This table gives 11 crystals of space group Immm that contain oxygen and their static permittivity, mean nearest-neighbour distance and density. All values come from PBE calculations run in VASP 6.6.1.

| crystal | static relative permittivity | mean nearest-neighbour distance (Å) | density (g/cm³) |
|---|---|---|---|
| NaO | 5 | 1.9567 | 2.373 |
| Na2PtO2 | 9 | 2.1805 | 6.422 |
| Li2PdO2 | 12 | 1.9707 | 4.760 |
| Si3GeO8 | 13 | 1.7889 | 4.660 |
| Mg2ZnO3 | 15 | 2.1221 | 4.580 |
| ZrSi2SnO8 | 19 | 1.8593 | 5.246 |
| Hf2GeSnO8 | 20 | 1.9955 | 7.825 |
| TiSn3O8 | 24 | 2.0244 | 6.061 |
| TiGe3O8 | 30 | 1.9108 | 5.439 |
| Ce2ZrO6 | 64 | 2.2633 | 6.757 |
| Hf3TiO8 | 68 | 2.0282 | 8.075 |

Crystals with a higher static permittivity mostly have a higher density as well. Compare Mg2ZnO3 and Na2PtO2. The static permittivity is 15 for Mg2ZnO3 and 9 for Na2PtO2. The density is 4.580 g/cm³ for Mg2ZnO3 and 6.422 g/cm³ for Na2PtO2. So Mg2ZnO3 has the higher static permittivity but the lower density.

The 3 crystals that contain titanium have a mean static permittivity of 41. The others have a mean of 20. The static permittivity of Hf3TiO8 is 68. This is the highest value in the table. The static permittivity of NaO is the lowest, at 5.